We look at 6 films with (110) faces. Their electron affinity, band gap and ionisation energy were calculated with PBE. The code was GPAW.

```
crystal         crystal structure                     film  electron affinity (eV)  band gap (eV)  ionisation energy (eV)
Ge6P2N4O3(110)                  –    9 Å, P at the surface                    4.98          0.536                     5.5
Si(110)                   diamond         11.6 Å, H-capped                    3.70          0.995                     4.7
CuBr(110)             zinc blende                    8.1 Å                    3.50          1.615                     5.1
MgO(110)                        –  10 Å, Mg at the surface                    2.59          2.068                     4.7
Mg3ZnO4(110)               P4/mmm                    4.3 Å                    2.66          2.271                     4.9
C(110)                    diamond         11.4 Å, H-capped                    1.00          2.049                     3.1
```

The largest band gap in the table belongs to Mg3ZnO4(110). The smallest belongs to Ge6P2N4O3(110). Sort the crystals by electron affinity. The band gap then mostly falls along the list. So a larger electron affinity tends to go with a smaller band gap. The tendency does not hold for Mg3ZnO4(110) and C(110). The electron affinity is 2.66 eV for Mg3ZnO4(110) and 1.00 eV for C(110). The band gap is 2.271 eV for Mg3ZnO4(110) and 2.049 eV for C(110), so larger for Mg3ZnO4(110).